Listed below are 13 crystals that contain tantalum with their shear modulus, bulk modulus and density, all calculated with SevenNet-0 in SevenNet.

| crystal | structure | shear modulus (GPa) | bulk modulus (GPa) | density (g/cm³) |
|---|---|---|---|---|
| HfTa3Nb2N6 | Cm | 102.11 | 307 | 12.39 |
| TaNbN2 | P-6 | 76.54 | 285 | 10.71 |
| Hf2TaC3 | I4/mmm | 145.35 | 283 | 13.21 |
| TaNbCN | P3m1 | 82.38 | 273 | 11.07 |
| TaWMo2 | Heusler | 44.68 | 253 | 14.03 |
| TaNbB2O8 | Pmma | 138.62 | 247 | 6.40 |
| TaNb3O8 | Pmmm | 68.60 | 220 | 6.68 |
| TaNbMo4 | F-43m | 26.88 | 203 | 10.49 |
| Hf4Ta3NbRe4 | P2/m | 23.77 | 195 | 15.47 |
| MgTa2O6 | Cmmm | 80.48 | 169 | 7.55 |
| Hf9Ta3In10 | C2/m | 31.58 | 112 | 11.24 |
| SrLi2TaNbO7 | P4/mmm | 65.50 | 100 | 5.48 |
| TaAuO4 | P2/c | 21.25 | 53 | 8.95 |

Among all entries, Hf2TaC3 shows the highest shear modulus (145.35 GPa) and TaAuO4 the lowest (21.25 GPa). Across the table, bulk modulus mostly increases along with shear modulus, so a higher shear modulus tends to mean a higher bulk modulus. For TaNbB2O8 (shear modulus 138.62 GPa, bulk modulus 247 GPa) and TaNbN2 (shear modulus 76.54 GPa, bulk modulus 285 GPa), the tendency fails: the higher shear modulus belongs to TaNbB2O8, yet its bulk modulus is lower.